We calculated the volume per atom and Poisson's ratio of 12 crystals of space group Pm-3. The method was PBEsol, and the program was the unnamed code.

```
crystal	volume per atom (Å³)	Poisson's ratio
V6GeSn	13.87	0.382
V6AlSn	14.07	0.435
RhIrMo6	15.01	0.332
PtIrMo6	15.15	0.349
Ti6AlNi	15.26	0.365
RhIrW6	15.29	0.319
IrMo7	15.30	0.309
Nb6CoRh	16.25	0.314
Ta6AlNi	16.51	0.309
Ta6RhIr	16.70	0.288
Nb6AlIr	16.80	0.298
Nb6BiSb	18.33	0.306
```

In this table, the Poisson's ratio mostly falls as the volume per atom rises. A few crystals may depart from this. The trend does not hold for Ti6AlNi and RhIrMo6. Ti6AlNi has a larger volume per atom than RhIrMo6 (15.26 Å³ and 15.01 Å³). Its Poisson's ratio of 0.365 is still higher than the 0.332 of RhIrMo6. Splitting the table helps here. The 3 crystals that contain niobium average 17.13 Å³ in volume per atom, and the rest average 15.24 Å³. Of all crystals listed, Nb6BiSb has the largest volume per atom (18.33 Å³). V6GeSn has the smallest volume per atom (13.87 Å³).